MACE was used to compute the Poisson's ratio and Debye temperature of 7 crystals that contain aluminium with MACE-MPA-0+D3(BJ). The table collects the results.

```
crystal	Poisson's ratio	elastic Debye temperature (K)
AlSb (wurtzite)	0.318	259.87
Al2In2As3P (Pmm2)	0.332	284.35
AlGaInSb3 (P3m1)	0.314	218.71
ScAlInN3 (P3m1)	0.270	678.90
ScAlGa2N4 (P-42m)	0.300	594.29
TaNbAl2O8 (P2)	0.303	582.08
Al5GaN6 (R32)	0.279	834.56
```

At the top for Debye temperature stands Al5GaN6, with 834.56 K. At the bottom stands AlGaInSb3, with 218.71 K. The Poisson's ratio and the Debye temperature tend to move in opposite directions. Where the Poisson's ratio is higher, the Debye temperature is usually lower. Al2In2As3P and AlGaInSb3 go against the trend. The Poisson's ratio is 0.332 for Al2In2As3P and 0.314 for AlGaInSb3. But the Debye temperature is 284.35 K for Al2In2As3P and 218.71 K for AlGaInSb3, so it is higher for Al2In2As3P. Split the table in two. The 3 crystals that contain nitrogen average 702.58 K in Debye temperature, the rest 336.25 K. Keep in mind that a calculated crystal is not always a real one. These results do not show whether each can be made, and some exist only on paper.